# Crystals that contain phosphorus: calculated minimum direct gaps

The following table contains calculated values of the minimum direct gaps for 16 crystals that contain phosphorus. The calculations were performed in GPAW 26.7.0 with SCAN. All crystal structures had been relaxed with r2SCAN before the present calculations were made. The mean atomic mass is included for reference. It is determined by the formula, not by the calculations.

| crystal | mean atomic mass (u) | minimum direct gap (eV) |
|---|---|---|
| In8As5P3 (Amm2) | 87 | 0.218 |
| Ga3In3As5P (Pmm2) | 80 | 0.284 |
| In5AsP4 (Cm) | 77 | 0.671 |
| Ga2InAs2P (Imm2) | 73 | 0.807 |
| Ag3PbP7 (P2_1/m) | 68 | 0.892 |
| GaInP2 (R3m) | 62 | 1.024 |
| Ga8As5P3 (Amm2) | 64 | 1.298 |
| AlGeP (P3m1) | 44 | 1.334 |
| GaP (P4_2/mnm) | 50 | 1.642 |
| AlGa2As2P (Imm2) | 58 | 1.726 |
| Al8As5P3 (Amm2) | 43 | 1.738 |
| GaP (wurtzite) | 50 | 1.751 |
| Al2GaAsP2 (P3m1) | 43 | 2.020 |
| B3AsP2 (Imm2) | 28 | 2.080 |
| Al3AsP2 (I-4m2) | 36 | 2.203 |
| Al3GaP4 (Cm) | 34 | 2.241 |

In general, crystals with a larger minimum direct gap have a lower mean atomic mass, although the relation is not strict. This does not hold for AlGa2As2P and AlGeP. The minimum direct gap is 1.726 eV for AlGa2As2P and 1.334 eV for AlGeP, whereas the mean atomic mass is 58 u for AlGa2As2P and 44 u for AlGeP, so that the mean atomic mass of AlGa2As2P is higher. A mean minimum direct gap of 0.601 eV is obtained for the 5 crystals that contain indium, against 1.720 eV for all others. Of the crystals in the table, Al3GaP4 has the largest minimum direct gap, at 2.241 eV, and In8As5P3 has the smallest, at 0.218 eV.